Ionisation energy and band gap results for films with (001) faces

For 7 films with (001) faces, the ionisation energy and band gap were calculated at the LDA level in SIESTA. The results are tabulated below. Structural relaxation had been done separately, with PBEsol.

```
crystal      crystal structure    film  ionisation energy (eV)  band gap (eV)
SiO2(001)             P4_12_12   5.3 Å                     8.1            3.4
PtP2(001)                 Pa-3   5.7 Å                     5.7            0.5
TaInO4(001)               P2/c   5.2 Å                     7.0            2.6
Ta3N5(001)                Cmcm   5.1 Å                     5.3            0.6
KF(001)              rock salt  15.9 Å                     6.2            5.8
AlPO4(001)                P2_1  13.4 Å                     8.1            4.6
WPbS4(001)              I4_1/a   3.9 Å                     5.9            1.0
```

A higher ionisation energy mostly went together with a larger band gap. Against the tendency, SiO2(001) shows a higher ionisation energy than KF(001) (8.1 eV vs. 6.2 eV), while its band gap is smaller (3.4 eV vs. 5.8 eV). A mean ionisation energy of 7.7 eV was found for the 3 crystals that contain oxygen, compared with 5.8 eV for the remainder.